# Computed density of states near the Fermi level and work function for films with (010) faces that contain silicon

Using VASP at the r2SCAN+rVV10 level, I obtained the density of states near the Fermi level and work function of 14 films with (010) faces that contain silicon, as listed below. All structures were first relaxed with r2SCAN, and I used them as they were.

| crystal | crystal structure | film | DOS within 0.2 eV of the Fermi level (states/eV per atom) | work function (eV) |
|---|---|---|---|---|
| Ti2Ni2SiGe(010) | P2_1/m | 7.3 Å | 0.90 | 4.56 |
| Ti2SiGe(010) | C2/m | 9.1 Å | 0.82 | 4.22 |
| TiSi(010) | Cmmm | 8.2 Å | 0.75 | 3.61 |
| CoNiSi2(010) | Pmc2_1 | 5.8 Å | 0.70 | 4.36 |
| TaWSi(010) | Ima2 | 12.0 Å | 0.65 | 3.97 |
| TiPdSi2(010) | P2_1/m | 7.0 Å | 0.56 | 4.62 |
| WMoSi3Ge(010) | Amm2 | 4.6 Å | 0.55 | 4.50 |
| VWSi4(010) | Cmmm | 11.7 Å | 0.54 | 4.48 |
| NiSi(010) | Pmmn | 4.9 Å | 0.51 | 4.71 |
| MoSiGe(010) | Fdd2 | 8.8 Å | 0.50 | 4.39 |
| NiPtSi2(010) | Pmc2_1 | 17.3 Å | 0.41 | 4.76 |
| TiCoSi4(010) | Amm2 | 6.9 Å | 0.38 | 4.69 |
| PdPtSi2(010) | Pmn2_1 | 16.6 Å | 0.35 | 5.01 |
| CoPtSiGe(010) | Pmc2_1 | 12.1 Å | 0.32 | 4.71 |

The density of states near the Fermi level ranges from 0.32 states/eV per atom for CoPtSiGe(010) up to 0.90 states/eV per atom for Ti2Ni2SiGe(010). The work function and the density of states near the Fermi level tend to move in opposite directions: where the work function is larger, the density of states near the Fermi level is mostly lower. One counterexample is Ti2Ni2SiGe(010) compared with TaWSi(010). Its work function is larger (4.56 eV versus 3.97 eV), while its density of states near the Fermi level is higher (0.90 states/eV per atom versus 0.65 states/eV per atom).